Using VASP with r2SCAN, we computed the net spin moment per atom and minimum optical phonon frequency of 6 crystals of space group I4/mmm. The table gives the values.

```
crystal	net moment per atom (μB)	min. optical phonon at Γ (cm⁻¹)
GdPd2P2	1.401	57
Gd2TeO2	2.799	66
K2NiO2	0.400	88
MnAu2	1.405	101
TiAu2	0.177	116
Sr2VO4	0.143	127
```

There was a general trend in the table for the net spin moment per atom to be smaller when the minimum optical phonon frequency was higher. Gd2TeO2 and GdPd2P2 went against the tendency. The minimum optical phonon frequency was higher for Gd2TeO2 (66 cm⁻¹) than for GdPd2P2 (57 cm⁻¹), while the net spin moment per atom of Gd2TeO2 (2.799 μB) was larger than that of GdPd2P2 (1.401 μB).